For this part of the report we calculated the minimum direct gaps of 6 crystals of space group Pmm2 using LDA in CP2K 2026.2, and the results are collected in the table. We did not relax the structures in this step. They had already been relaxed with r2SCAN. We did not need any calculation for the mean atomic mass, because it comes straight from the formula.

```
crystal,minimum direct gap (eV),mean atomic mass (u)
Si3Ge5,0.6,56
Al6Sb5P,0.7,67
Al3In3Sb5As,0.2,92
Zr3TiS8,1.0,48
Zr3TiO8,2.8,37
Zr3TiSe8,0.6,79
```

- Looking at the minimum direct gap, the two ends are Zr3TiO8 (2.8 eV) and Al3In3Sb5As (0.2 eV).
- Most of the time, the crystals whose mean atomic mass is higher are the ones whose minimum direct gap is smaller.
- This does not hold for Al6Sb5P and Si3Ge5, though: the mean atomic mass of Al6Sb5P is higher (67 u compared with 56 u), yet its minimum direct gap is larger than that of Si3Ge5 (0.7 eV compared with 0.6 eV).
- The minimum direct gap falls steadily along Zr3TiO8 2.8 eV, Zr3TiS8 1.0 eV, Zr3TiSe8 0.6 eV, where one element moves down its group of the periodic table.
- On average, the minimum direct gap is 1.5 eV for the 3 crystals that contain zirconium and 0.5 eV for the rest.